The table lists lattice parameter a, Young's modulus and formation energy for 6 crystals of space group Fm-3m that contain chromium, all calculated with PBEsol in VASP 6.6.1.

| crystal | a (Å) | Young's modulus (GPa) | formation energy (eV/atom) |
|---|---|---|---|
| CrW3 | 6.1698 | 372.13 | 0.0608 |
| Cr3Si | 5.6400 | 247.26 | -0.1988 |
| CrMo3 | 6.1252 | 321.02 | 0.0568 |
| Cr3W | 5.8260 | 337.87 | 0.0657 |
| Cr3Mo | 5.8069 | 322.10 | 0.0641 |
| VCr3 | 5.6862 | 289.47 | -0.0689 |

On the whole, crystals with a larger lattice parameter a also have a higher Young's modulus, though not without exception. CrMo3 goes against this: its lattice parameter a is larger than that of Cr3W (6.1252 Å against 5.8260 Å), yet its Young's modulus of 321.02 GPa is lower than the 337.87 GPa of Cr3W.